For this screening we calculated the Poisson's ratio and bulk modulus of 12 crystals of space group Pmma using PET-MAD-S 1.6 as implemented in UPET 0.3.1, and the results are collected in the table. Mean atomic masses are included for reference. They come from the formulas, not from the calculations.

```
crystal	Poisson's ratio	bulk modulus (GPa)	mean atomic mass (u)
Pt2SiGe	0.3802	155	122.72
Cu3AuSn4	0.3491	82	107.81
GeSn	0.2791	49	95.67
HfTiGe2	0.3550	114	92.90
NbWAsC	0.3142	184	90.92
NbWPC	0.3378	221	79.93
ZrTaV4	0.3380	137	79.32
MgHfZn4	0.2641	87	77.39
NbWCO	0.3424	241	76.19
SiGe	0.2442	78	50.36
Na2Mg2SbAs	0.3105	29	48.55
VWB4	0.2285	252	46.34
```

The bulk modulus spans from 29 GPa for Na2Mg2SbAs up to 252 GPa for VWB4. Across this set, knowing the Poisson's ratio of a crystal says little about its bulk modulus. Averaged over the 4 crystals that contain tungsten, the bulk modulus is 224 GPa. For the others it is 91 GPa.